## Crystals of four elements, calculated net spin moments per atom

This table holds calculated net spin moments per atom for 13 crystals of four elements. The method is r2SCAN, and the program is VASP 6.6.1. Structural relaxation used a different method, PBEsol. The mean atomic mass is derived from the formula alone.

```
crystal              mean atomic mass (u)  net moment per atom (μB)
AlFe2BiO6 (R3)                       44.4                       0.0
BaMnAsF (P4/nmm)                     71.5                       0.0
Na4Mn4As3P (P4mm)                    47.3                       0.0
Ti3CrMo2N6 (P-6)                     39.3                       0.1
La3Fe4Ru4B6 (Fmm2)                   65.2                       0.2
HfNbV2O8 (P2)                        41.8                       0.2
TiAl4Ag2Mo (P4/mmm)                  58.4                       0.3
ScFeBi2O6 (R3)                       61.5                       0.5
MnFeCo2P2 (Pmn2_1)                   48.4                       0.9
Ba2Fe4P3Br3 (Amm2)                   69.2                       1.0
CrFe4SiB2 (I4/mcm)                   40.6                       1.1
Fe2CoNi3Pt2 (Pmmm)                   92.1                       1.4
MnFeCo3Ni3 (P4mm)                    58.0                       1.7
```

TiAl4Ag2Mo and MnFeCo3Ni3 have nearly the same mean atomic mass (58.4 u and 58.0 u) but clearly different net spin moments per atom (0.3 μB and 1.7 μB). Here mean atomic mass says little about net spin moment per atom. The 3 crystals that contain cobalt have a mean net spin moment per atom of 1.3 μB. The others average 0.3 μB. Such calculations say nothing about whether every one of these crystals can be made, and some have been described only on paper.